Crystals that contain zinc: minimum direct gap, effective electron mass, volume per atom and density

We calculate the minimum direct gap, effective electron mass, volume per atom and density of 12 crystals that contain zinc with r2SCAN in VASP 6.6.1, and the following table reports the results.

| crystal | minimum direct gap (eV) | electron mass (mₑ) | volume per atom (Å³) | density (g/cm³) |
|---|---|---|---|---|
| Zn4TeSeS2 (Cm) | 1.43 | 0.2 | 22.472 | 4.916 |
| Zn2BeHg3Se6 (Cm) | 0.37 | 0.1 | 25.051 | 6.713 |
| RbZnF3 (cubic perovskite) | 6.17 | 0.4 | 13.887 | 4.971 |
| Mg3Zn2CdSe6 (P3m1) | 1.83 | 0.2 | 25.442 | 4.296 |
| MgZn3O4 (Pmc2_1) | 1.77 | 0.3 | 11.853 | 4.981 |
| Mg3Zn3TeS5 (P3m1) | 0.99 | 0.2 | 22.565 | 3.416 |
| ZnCd2SeS2 (P3m1) | 1.12 | 0.1 | 24.508 | 4.893 |
| Zn3CdTe2S2 (Cmm2) | 1.16 | 0.1 | 25.272 | 5.157 |
| Mg2ZnCd3Te6 (C222) | 1.80 | 0.1 | 33.542 | 5.020 |
| Zn2Al3InO8 (R-3m) | 3.62 | 0.3 | 10.243 | 5.263 |
| Mg3ZnSi2O8 (R-3m) | 4.55 | 0.4 | 9.417 | 4.061 |
| Mg2Zn3HgS6 (P3m1) | 1.48 | 0.2 | 21.571 | 4.091 |

Crystals with a larger effective electron mass mostly have a larger minimum direct gap as well. Mg3Zn3TeS5 and Mg2ZnCd3Te6 depart from the trend. With an effective electron mass of 0.2 mₑ, Mg3Zn3TeS5 exceeds Mg2ZnCd3Te6 (0.1 mₑ), yet the minimum direct gap of Mg3Zn3TeS5, 0.99 eV, is smaller than that of Mg2ZnCd3Te6, 1.80 eV.

The tendency fails again for MgZn3O4 and Mg3Zn2CdSe6. MgZn3O4 has the larger effective electron mass, 0.3 mₑ against 0.2 mₑ, while its minimum direct gap of 1.77 eV remains smaller than the 1.83 eV we find for Mg3Zn2CdSe6. The 5 crystals that contain sulfur have a mean minimum direct gap of 1.24 eV, the others one of 2.87 eV. RbZnF3 shows the largest minimum direct gap in the table (6.17 eV), while Zn2BeHg3Se6 shows the smallest (0.37 eV).

The calculations say nothing about whether all of these crystals can be made. Some of them are purely hypothetical.